The effective electron mass and band gap shown here for 11 crystals of two elements are calculated values. VASP was used, with r2SCAN+rVV10 as the method. The calculations were done on structures that had previously been relaxed with r2SCAN+D3(BJ). The mean atomic mass is not a calculated result but follows from the formula.

```
crystal,structure,mean atomic mass (u),electron mass (mₑ),band gap (eV)
SiF4,C2/c,20.82,0.620,8.799
GeF4,C2/c,29.72,0.699,6.433
SCl,Aea2,33.76,2.661,2.811
SnF4,C2/c,38.94,0.440,3.538
ZnO,rock salt,40.69,0.214,1.530
SBr,Aea2,55.98,3.273,2.159
PbF4,I4/mmm,56.64,0.657,2.538
InS,P6_3/mmc,73.44,0.175,1.262
WS2,P6_3/mmc,82.65,0.527,1.101
WSe3,P4/ncc,105.19,0.354,0.582
HgBr2,Cmc2_1,120.13,0.388,2.591
```

Crystals with a larger band gap tend to have a lower mean atomic mass. This does not hold for every pair. HgBr2 has a larger band gap than ZnO (2.591 eV against 1.530 eV), but a higher mean atomic mass (120.13 u against 40.69 u).